On the mean nearest-neighbour distance and density of crystals of space group I-4m2

For 15 crystals of space group I-4m2 I calculated the mean nearest-neighbour distance and density with Stillinger-Weber, using LAMMPS, and the following table sets out the results. The mean atomic mass in the table is not a result of the calculations. It follows directly from the formula.

```
crystal     mean nearest-neighbour distance (Å)  density (g/cm³)  mean atomic mass (u)
Cd5Se2S3                                  2.558             5.22                 81.62
Hg5TeSe4                                  2.654             8.23                144.64
Cd3Hg2S5                                  2.530             5.98                 89.87
Zn2HgTe3                                  2.673             6.57                119.02
Zn5Se3S2                                  2.402             4.80                 62.79
Cd5SeS4                                   2.539             5.03                 76.93
Hg5Se2S3                                  2.567             7.94                125.71
Cd3Hg2Te5                                 2.801             6.75                137.64
Zn2HgTe2Se                                2.592             6.58                110.92
Zn5SeS4                                   2.359             4.34                 53.41
ZnHg2S3                                   2.446             6.71                 93.79
ZnCd6S7                                   2.490             4.76                 68.88
ZnHg2Se3                                  2.552             7.42                117.25
Zn5TeSe4                                  2.484             5.33                 77.04
Cd3Hg2Se5                                 2.623             6.75                113.33
```

- Where the mean atomic mass is higher, the density is mostly higher as well.
- Not every pair fits. For Zn2HgTe3 and ZnHg2S3 the mean atomic mass is 119.02 u and 93.79 u, the density 6.57 g/cm³ and 6.71 g/cm³, so Zn2HgTe3 has the lower density in spite of its higher mean atomic mass.
- If we sort the table by density, Zn5SeS4 comes at one end with 4.34 g/cm³ and Hg5TeSe4 at the other with 8.23 g/cm³.
- The 9 crystals that contain mercury have a mean density of 6.99 g/cm³, the others one of 4.91 g/cm³.